## Computed elastic constant C13 and bulk modulus across crystals of four elements

Below are 11 crystals of four elements with their elastic constant C13 and bulk modulus, as calculated using UPET with PET-OMat-S.

```
crystal	C13 (GPa)	bulk modulus (GPa)
MgZn2Hg3Te6 (P3m1)	20	35.50
Al4HgAs4Se (R3m)	32	61.57
Y2MoGeS8 (I-4m2)	36	49.25
LaPb2BiO6 (R-3)	41	71.36
Zr4ZnAlC2 (P-6m2)	54	107.68
SrZnPdGe2 (I-4m2)	55	65.07
ScAl2InN4 (R3m)	79	208.17
Co3NiCu8Ag4 (P3m1)	82	132.03
ZrAl2W3C2 (P3m1)	140	178.71
FeCo3Ni3Pd (P4mm)	147	182.94
TiNbVN3 (P3m1)	215	272.70
```

At the top of the bulk modulus range sits TiNbVN3 with 272.70 GPa. At the bottom is MgZn2Hg3Te6 with 35.50 GPa. Crystals with a higher elastic constant C13 mostly have a higher bulk modulus as well, though not in every case. Against the tendency, ZrAl2W3C2 shows a higher elastic constant C13 than ScAl2InN4 (140 GPa vs. 79 GPa), while its bulk modulus is lower (178.71 GPa vs. 208.17 GPa). Mean bulk modulus: 69.42 GPa for the 3 crystals that contain zinc, 144.59 GPa for all others.